## Computed formation energy, elastic constant C12 and density for a set of crystals that contain yttrium

This table shows the formation energy, elastic constant C12 and density of 8 crystals that contain yttrium. None of the values is measured: all were calculated in UPET with PET-MAD-S 1.6+D3(BJ).

| crystal | structure | formation energy (eV/atom) | C12 (GPa) | density (g/cm³) |
|---|---|---|---|---|
| YIn2N3 | P-3m1 | −0.72 | 107 | 7.661 |
| YInN2 | R3m | −0.92 | 92 | 5.705 |
| Y2Sc3Al2N7 | R3m | −1.88 | 123 | 4.923 |
| YSbI6 | R3 | −1.28 | 7 | 4.833 |
| YSc4N5 | I4/mmm | −2.21 | 85 | 4.740 |
| Y2TeSe2 | I-4m2 | −1.79 | 32 | 4.581 |
| CsYF4 | R-3m | −4.01 | 50 | 4.538 |
| KYS2 | R-3m | −2.31 | 24 | 3.138 |

The elastic constant C12 ranges from 7 GPa for YSbI6 to 123 GPa for Y2Sc3Al2N7. Crystals with a higher elastic constant C12 tend to have a higher density as well. We should not read too much into this tendency. For CsYF4 the elastic constant C12 is 50 GPa and for YSbI6 it is 7 GPa, so CsYF4 has the higher elastic constant C12. Its density, however, is lower, at 4.538 g/cm³ against 4.833 g/cm³.